Comparing mean nearest-neighbour distance and surface energy among films that contain hafnium

Here we look at 17 films that contain hafnium. Their mean nearest-neighbour distance and surface energy, as listed below, are results of calculations with PBEsol, performed in Quantum ESPRESSO.

\begin{tabular}{lrrrr}
\hline
crystal & crystal structure & film & mean nearest-neighbour distance (Å) & surface energy (J/m²) \\
\hline
Zr2HfN3(001) & Immm & 9.6 Å & 2.1902 & 2.77 \\
HfTiCu2Ge2(100) & I4mm & 3.7 Å & 2.5214 & 2.15 \\
HfTiW2O8(010) & Cmmm & 6.9 Å & 1.9368 & 0.98 \\
HfTiN2(010) & C2/m & 13.9 Å & 2.1006 & 2.93 \\
ZrHfN2(110) & P4/mmm & 4.5 Å & 2.1968 & 1.70 \\
HfMoO5(010) & Cm & 3.8 Å & 1.8491 & 0.41 \\
HfTiSi2Ge2(100) & C2 & 6.5 Å & 2.6016 & 1.80 \\
ZrHfSi2(010) & Pmc2\_1 & 15.7 Å & 2.5604 & 2.54 \\
Hf2GaSi(100) & Pmn2\_1 & 3.7 Å & 2.6244 & 2.17 \\
HfCoNiSi2(100) & I-4m2 & 7.4 Å & 2.2968 & 2.59 \\
SrHfO3(001) & Pnma & 5.7 Å & 2.0612 & 1.24 \\
Hf2CN(110) & P4/mmm & 4.5 Å & 2.2083 & 1.96 \\
HfNb2CN2(001) & Immm & 14.1 Å & 2.1602 & 2.30 \\
Zr2Hf3C5(010) & Immm & 4.6 Å & 2.1964 & 2.00 \\
HfTiSi2(010) & Pmc2\_1 & 10.2 Å & 2.4950 & 2.61 \\
HfTiC(010) & Cmmm & 15.3 Å & 2.1540 & 2.69 \\
ZrHfSe4(100) & I-4m2 & 10.5 Å & 2.5434 & 0.31 \\
\hline
\end{tabular}

Knowing the surface energy of a crystal in this table does not allow a reliable guess at its mean nearest-neighbour distance.